# Calculated minimum direct gaps for crystals of three elements

This table holds minimum direct gaps for 15 crystals of three elements. The values come from LDA calculations in CP2K 2026.2. Crystal structures come from a prior relaxation with PBEsol. Mean atomic masses are taken from the formula and were not calculated.

```
crystal           mean atomic mass (u)  minimum direct gap (eV)
AlB3N4 (P-4m2)                   14.43                      3.4
Si5GeN8 (Cc)                     23.22                      4.4
Al3GaO6 (Pm)                     24.67                      3.3
Al3InN4 (I4/mmm)                 31.47                      3.0
ScGaO3 (R32)                     32.54                      3.8
Sc2GaN3 (I4/mmm)                 33.61                      0.3
AlInO3 (R3c)                     37.96                      2.3
MgSnO3 (R32)                     38.20                      2.2
Ga3InO6 (Pc)                     42.00                      2.0
LaAlO3 (I4/mcm)                  42.78                      3.4
GaAl3As4 (Amm2)                  56.29                      1.0
In2CdO4 (spinel)                 58.01                      0.9
Si2Ge3Sn (I-4m2)                 65.46                      0.2
YCuSe2 (P2_1/c)                  77.60                      0.8
AlIn2As3 (Imm2)                  80.23                      0.2
```

The mean atomic mass tends to be lower where the minimum direct gap is larger. Compare LaAlO3 and Sc2GaN3: the minimum direct gap is 3.4 eV against 0.3 eV, the mean atomic mass 42.78 u against 33.61 u, so LaAlO3 combines a larger minimum direct gap with a mean atomic mass that is higher.